### Calculated formation energy, elastic constant C44 and mean nearest-neighbour distance of crystals of space group P-6m2

Calculated with SevenNet-0 in SevenNet 0.13.0, the formation energy, elastic constant C44 and mean nearest-neighbour distance of 13 crystals of space group P-6m2 are collected in the table below.

| crystal | formation energy (eV/atom) | C44 (GPa) | mean nearest-neighbour distance (Å) |
|---|---|---|---|
| Ti2V | 0.094 | 11.1 | 2.64 |
| LaGaCd | -0.502 | 12.8 | 2.98 |
| Ru4SiGe | -0.211 | 16.9 | 2.49 |
| Pd4SiGe | -0.506 | 26.6 | 2.56 |
| Co5Cu | 0.021 | 29.9 | 2.46 |
| Mn3Al3Co2 | -0.238 | 35.9 | 2.39 |
| NbNi6Mo | -0.230 | 48.0 | 2.53 |
| CoNi2Pd | 0.070 | 48.4 | 2.48 |
| Sc2AgGeN4 | -0.611 | 51.9 | 2.05 |
| CoNiRu2 | 0.140 | 53.9 | 2.53 |
| NbMoN2 | -0.585 | 56.9 | 2.23 |
| TiNb3N4 | -1.135 | 116.3 | 2.22 |
| ZrNb3N4 | -1.184 | 128.2 | 2.23 |

- The elastic constant C44 ranges from 11.1 GPa for Ti2V to 128.2 GPa for ZrNb3N4.
- Where the mean nearest-neighbour distance is larger, the elastic constant C44 is usually lower.
- The tendency does not hold for CoNiRu2 and Mn3Al3Co2. Of the two, CoNiRu2 has the larger mean nearest-neighbour distance (2.53 Å against 2.39 Å), while its elastic constant C44 is higher: 53.9 GPa against 35.9 GPa.
- Likewise, ZrNb3N4 has a larger mean nearest-neighbour distance than Sc2AgGeN4 (2.23 Å and 2.05 Å, respectively), but the elastic constant C44 of ZrNb3N4 is higher, at 128.2 GPa against 51.9 GPa.